### On the band gap and volume per atom of crystals of space group P-43m

The table lists band gap and volume per atom for 13 crystals of space group P-43m, calculated with WC in GPAW. Unlike the other columns, the mean atomic mass follows from the formula alone.

```
crystal,mean atomic mass (u),band gap (eV),volume per atom (Å³)
MgZn3S4,43.59,2.3,20.020
In4SbP3,84.25,0.0,27.384
Ga4SbAs3,78.18,0.0,24.383
Ga4PN3,43.99,0.0,13.767
GaB3P4,28.26,0.2,13.673
Si3P4,29.74,0.2,18.271
Ga4Sb3As,89.89,0.0,27.157
Ga4SbP3,61.70,0.4,22.413
Ga3AlAs4,66.98,0.7,22.994
Ga4AsP3,55.84,1.2,21.166
Si3Sb4,81.61,0.0,27.170
Ca4Cl5F3,32.88,5.2,20.527
Ga4As3P,66.83,0.6,22.375
```

Of all entries, In4SbP3 has the largest volume per atom, at 27.384 Å³, and GaB3P4 the smallest, at 13.673 Å³. A higher mean atomic mass mostly goes with a larger volume per atom. An exception: Ga4PN3 has the higher mean atomic mass (43.99 u against 32.88 u for Ca4Cl5F3) but a smaller volume per atom (13.767 Å³ against 20.527 Å³). Although MgZn3S4 and Ga4PN3 nearly match in mean atomic mass (43.59 u against 43.99 u), their volumes per atom are clearly apart, 20.020 Å³ against 13.767 Å³.